Calculated maximum atomic spin moment and maximum gap near the Fermi level of point defects in crystals that contain oxygen

The table lists the maximum atomic spin moment and maximum gap near the Fermi level of 10 point defects in crystals that contain oxygen, calculated with HSE03 in VASP. A relaxation with PBE precedes these calculations and supplies the crystal structures.

```
crystal    crystal structure                                                                  defect  max. spin moment of an atom (μB)  max. gap near the Fermi level (eV)
BPO4                     I-4                                             P vacancy, cell of 29 atoms                               0.2                               5.452
Si2GeO6                   C2                                                                  25% Al                               0.2                               4.882
ScAlO3                   R3c                                            Al vacancy, cell of 39 atoms                               0.5                               4.659
NaAlO2                  R-3m  Al vacancy, +1.2% biaxial strain in the (0001) plane, cell of 27 atoms                               0.4                               4.605
Mg2GeSnO6                 R3                                              Al-doped, cell of 40 atoms                               0.1                               4.176
SiO2                      C2                                               N-doped, cell of 24 atoms                               0.6                               3.405
HfSiGe2O8                 P2                              Ge vacancy (site 1 of 2), cell of 23 atoms                               0.7                               3.177
LiTaO3                  Cmcm                                     Ta-on-Li antisite, cell of 30 atoms                               0.6                               2.637
TiSiO4                  Cmmm                                            Ti vacancy, cell of 23 atoms                               0.6                               1.903
TiO2                P4_2/mnm                                            Ti vacancy, cell of 23 atoms                               0.7                               1.766
```

The P vacancy in BPO4 has the largest maximum gap near the Fermi level in the table, at 5.452 eV, and the Ti vacancy in TiO2 the smallest, at 1.766 eV. Crystals with a larger maximum atomic spin moment mostly have a smaller maximum gap near the Fermi level. The tendency does not hold between the Al vacancy in ScAlO3 and Al-doped Mg2GeSnO6: the maximum atomic spin moment is 0.5 μB for the Al vacancy in ScAlO3 and 0.1 μB for Al-doped Mg2GeSnO6, but the maximum gap near the Fermi level is 4.659 eV for the Al vacancy in ScAlO3 and 4.176 eV for Al-doped Mg2GeSnO6, so the Al vacancy in ScAlO3 has the larger maximum gap near the Fermi level.